**Calculated maximum zone-centre phonon frequency without LO shift, mean nearest-neighbour distance and minimum optical phonon frequency of crystals of three elements**

This table gives calculated values of the maximum zone-centre phonon frequency without LO shift, mean nearest-neighbour distance and minimum optical phonon frequency for 10 crystals of three elements. The calculations were carried out with LDA in GPAW. The mean atomic mass needs no calculation, since it is determined by the formula of each crystal.

| crystal | structure | mean atomic mass (u) | max. phonon at Γ, no LO shift (cm⁻¹) | mean nearest-neighbour distance (Å) | min. optical phonon at Γ (cm⁻¹) |
|---|---|---|---|---|---|
| TaSiC2 | P6_3mc | 58.3 | 724.1 | 1.94 | 65.2 |
| PbTiO3 | cubic perovskite | 60.6 | 506.9 | 2.10 | -141.2 |
| LiAl2Pt | Heusler | 64.0 | 432.0 | 2.60 | 198.4 |
| Lu3TlC | Pm-3m | 148.3 | 391.0 | 2.52 | 79.8 |
| BaLiAs | P6_3/mmc | 73.1 | 351.2 | 2.88 | 64.0 |
| In4AsP3 | Pmm2 | 78.4 | 335.9 | 2.53 | 53.4 |
| MgNiP | half-Heusler | 38.0 | 331.7 | 2.38 | 228.0 |
| In3SbP2 | P3m1 | 88.0 | 321.9 | 2.56 | 33.9 |
| Na2AgI3 | P-3m1 | 89.1 | 185.7 | 3.05 | 45.0 |
| Rb3ICl2 | P-6m2 | 75.7 | 164.8 | 3.27 | 46.3 |

The largest mean nearest-neighbour distance in the table belongs to Rb3ICl2 (3.27 Å), while TaSiC2 has the smallest (1.94 Å). Crystals with a larger mean nearest-neighbour distance tend to have a lower maximum zone-centre phonon frequency without LO shift, although the relation is not strict. A case that does not fit is that of LiAl2Pt and MgNiP. The mean nearest-neighbour distance is 2.60 Å for LiAl2Pt and 2.38 Å for MgNiP, and the maximum zone-centre phonon frequency without LO shift is 432.0 cm⁻¹ and 331.7 cm⁻¹, so the crystal with the larger mean nearest-neighbour distance here has the higher maximum zone-centre phonon frequency without LO shift. By convention, the table gives imaginary phonon frequencies as negative values. When a structure has an imaginary frequency, it is not stable in that form.